# Surface energy and work function of films with (110) faces

The table contains 13 films with (110) faces. For each crystal it shows the surface energy and work function, calculated with PBE in Quantum ESPRESSO.

| crystal | crystal structure | film | surface energy (J/m²) | work function (eV) |
|---|---|---|---|---|
| AlNi(110) | CsCl type | 22.5 Å | 1.549 | 4.8 |
| ZrN(110) | rock salt | 13.0 Å | 2.594 | 2.9 |
| TaW(110) | CsCl type | 9.2 Å | 2.859 | 4.8 |
| Li2AlPd(110) | F-43m | 6.5 Å | 0.988 | 3.6 |
| GaIr(110) | CsCl type | 10.8 Å | 1.084 | 4.9 |
| NiCu2(110) | C2/m | 4.9 Å | 1.835 | 4.6 |
| TiTaRu2(110) | Heusler | 8.8 Å | 2.187 | 4.5 |
| Al2NiRu(110) | P4/mmm | 8.5 Å | 1.918 | 4.8 |
| WMo3(110) | Cmme | 6.5 Å | 3.200 | 4.2 |
| Ni3Sn4(110) | C2/m | 7.7 Å | 1.016 | 4.4 |
| ZrTiN2(110) | P4/mmm | 11.1 Å | 1.225 | 2.4 |
| TiNbSi4(110) | F222 | 8.4 Å | 2.350 | 4.2 |
| GaInPt(110) | half-Heusler | 8.8 Å | 0.784 | 4.3 |

Of all crystals in the table, WMo3(110) has the highest surface energy and GaInPt(110) the lowest. There is no clear trend linking the work function to the surface energy in this set of crystals.